### Crystals that contain phosphorus: calculated density and band gap

The table lists the density and band gap of 10 crystals that contain phosphorus, as calculated at the PBE level with the unnamed code. The mean atomic mass was determined from the formula of each crystal, not from the calculations.

```json
[
  {"crystal": "In4SbAs2P (Pm)", "density (g/cm³)": 5.2, "band gap (eV)": 0.00, "mean atomic mass (u)": 95.23},
  {"crystal": "AlIn4Sb3P2 (R3m)", "density (g/cm³)": 4.9, "band gap (eV)": 0.00, "mean atomic mass (u)": 91.35},
  {"crystal": "LaOs4P12 (Im-3)", "density (g/cm³)": 7.8, "band gap (eV)": 0.00, "mean atomic mass (u)": 74.80},
  {"crystal": "GaInP2 (Cm)", "density (g/cm³)": 4.4, "band gap (eV)": 0.82, "mean atomic mass (u)": 61.62},
  {"crystal": "Al7Sb3As3P (P1)", "density (g/cm³)": 3.7, "band gap (eV)": 1.30, "mean atomic mass (u)": 57.85},
  {"crystal": "NaSnP (P6_3mc)", "density (g/cm³)": 3.6, "band gap (eV)": 0.57, "mean atomic mass (u)": 57.56},
  {"crystal": "AlInP2 (Ima2)", "density (g/cm³)": 3.6, "band gap (eV)": 1.51, "mean atomic mass (u)": 50.94},
  {"crystal": "AlGa4P5 (Imm2)", "density (g/cm³)": 3.7, "band gap (eV)": 1.63, "mean atomic mass (u)": 46.07},
  {"crystal": "In2PO5 (P-1)", "density (g/cm³)": 5.4, "band gap (eV)": 2.01, "mean atomic mass (u)": 42.58},
  {"crystal": "LiZnPS4 (I-4)", "density (g/cm³)": 2.5, "band gap (eV)": 2.68, "mean atomic mass (u)": 33.08}
]
```

- The mean band gap is 0.43 eV for the 3 crystals that contain antimony and 1.32 eV for those that do not.
- A larger band gap is, in most cases, accompanied by a lower mean atomic mass.
- GaInP2 goes against this: its band gap is larger than that of NaSnP (0.82 eV against 0.57 eV), yet its mean atomic mass is higher (61.62 u against 57.56 u).